Listed are 10 point defects in crystals that contain arsenic with their maximum shift of a host atom and outward shift of the neighbours, each calculated with GFN1-xTB in tblite 0.8.0.

| crystal | crystal structure | defect | max. shift of a host atom (Å) | mean outward shift of neighbours (Å) |
|---|---|---|---|---|
| Al4Ga4As3P5 | Cm | As-on-P antisite (site 1 of 5), cell of 32 atoms | 0.05 | 0.042 |
| Al3Ga2As5 | R3m | Al vacancy (site 3 of 3), cell of 29 atoms | 0.25 | -0.150 |
| Ga5InAsP5 | P3m1 | As-on-In antisite, cell of 48 atoms | 0.17 | -0.045 |
| Al2GaAs3 | Cm | As vacancy (site 3 of 6), cell of 35 atoms | 0.74 | -0.310 |
| Al5As2P3 | R3m | Al vacancy (site 2 of 5), cell of 29 atoms | 0.16 | -0.141 |
| In2AsP | P-4m2 | As vacancy, cell of 31 atoms | 0.57 | -0.474 |
| Al4AsP3 | Amm2 | P-on-As antisite, −1.2% biaxial strain in the (001) plane, cell of 32 atoms | 0.05 | -0.052 |
| Ga4As3P | I-42m | As vacancy (site 2 of 2), cell of 31 atoms | 0.67 | -0.183 |
| Al4SbAs2P | R3m | As vacancy (site 1 of 2), cell of 31 atoms | 0.67 | -0.542 |
| Al2GaBAs4 | Pm | Ga vacancy, cell of 31 atoms | 0.47 | -0.345 |

As a tendency, crystals whose outward shift of the neighbours is larger have a smaller maximum shift of a host atom. A counterexample is the As vacancy in Al2GaAs3, whose outward shift of the neighbours of -0.310 Å is larger than the -0.474 Å of the As vacancy in In2AsP, while its maximum shift of a host atom, 0.74 Å, is larger than the 0.57 Å found for the As vacancy in In2AsP.